Arsenic-doped crystals: substitution energy, change in volume per atom and distance to the site's neighbours

The table lists the substitution energy, change in volume per atom and distance to the site's neighbours of 7 arsenic-doped crystals. All values were calculated with PBEsol in the unnamed code.

| crystal | crystal structure | defect | substitution energy (eV) | change in volume (%) | mean distance to neighbours (Å) |
|---|---|---|---|---|---|
| PtS | P4_2/mmc | As-doped, −0.75% biaxial strain in the (001) plane, cell of 32 atoms | 1.338 | 0.89 | 2.372 |
| CdCu2SiS4 | Pmn2_1 | As-doped, cell of 32 atoms | 1.745 | 1.13 | 2.387 |
| ZnHg3Se2S2 | Pmm2 | As-doped, cell of 32 atoms | 1.348 | −0.34 | 2.497 |
| Ge3Sn | Pmn2_1 | As-doped, cell of 32 atoms | 0.255 | −0.81 | 2.536 |
| Cd5TeSeS3 | R3m | As-doped, cell of 40 atoms | 0.938 | −1.39 | 2.561 |
| WSi2 | P6_222 | As-doped, cell of 27 atoms | 1.849 | 1.12 | 2.654 |
| Sb4SeS5 | P2_1/m | As-doped, cell of 40 atoms | 1.392 | −0.43 | 2.697 |

Where the change in volume per atom is larger, the substitution energy is mostly higher too. An exception appears with As-doped PtS and As-doped Sb4SeS5. With 0.89 %, As-doped PtS has the larger change in volume per atom, while As-doped Sb4SeS5 has −0.43 %. The substitution energy of As-doped PtS, 1.338 eV, is lower than the 1.392 eV of As-doped Sb4SeS5.

The defect energies assume neutral defects. Atoms added or removed are exchanged with the pure elements.